The table lists the maximum gap near the Fermi level and change in volume per atom of 8 bismuth-doped crystals. All values were calculated with PBEsol in VASP.

| crystal | crystal structure | defect | max. gap near the Fermi level (eV) | change in volume (%) |
|---|---|---|---|---|
| Si3N4 | P6_3/m | Bi-doped, cell of 28 atoms | 1.56 | 5.794 |
| Zn2TeSe | P-4m2 | Bi-doped, cell of 32 atoms | 0.49 | 0.400 |
| BaSrZrTiO6 | F-43m | Bi-doped, cell of 40 atoms | 1.05 | 3.080 |
| Li5TiP3 | C2/c | Bi-doped, cell of 36 atoms | 0.74 | 3.558 |
| SnSiO4 | Cmmm | Bi-doped, +1% biaxial strain in the (001) plane, cell of 24 atoms | 0.95 | 2.049 |
| CdTe | zinc blende | Bi-doped, cell of 32 atoms | 0.41 | 0.281 |
| Li2TiGeO5 | P4/nmm | Bi-doped, cell of 36 atoms | 2.39 | 4.066 |
| GeTe | R3m | Bi-doped, cell of 32 atoms | 0.38 | −0.508 |

The largest change in volume per atom in the table belongs to Bi-doped Si3N4 (5.794 %). The smallest change in volume per atom belongs to Bi-doped GeTe (−0.508 %). A trend links the two properties. When the maximum gap near the Fermi level is larger, the change in volume per atom is usually larger as well. An exception is Bi-doped BaSrZrTiO6. Its maximum gap near the Fermi level of 1.05 eV is larger than the 0.74 eV of Bi-doped Li5TiP3. Its change in volume per atom of 3.080 % is smaller than the 3.558 % of Bi-doped Li5TiP3. On average, the change in volume per atom is 0.058 % for the 3 crystals that contain tellurium. For the rest, it is 3.709 %.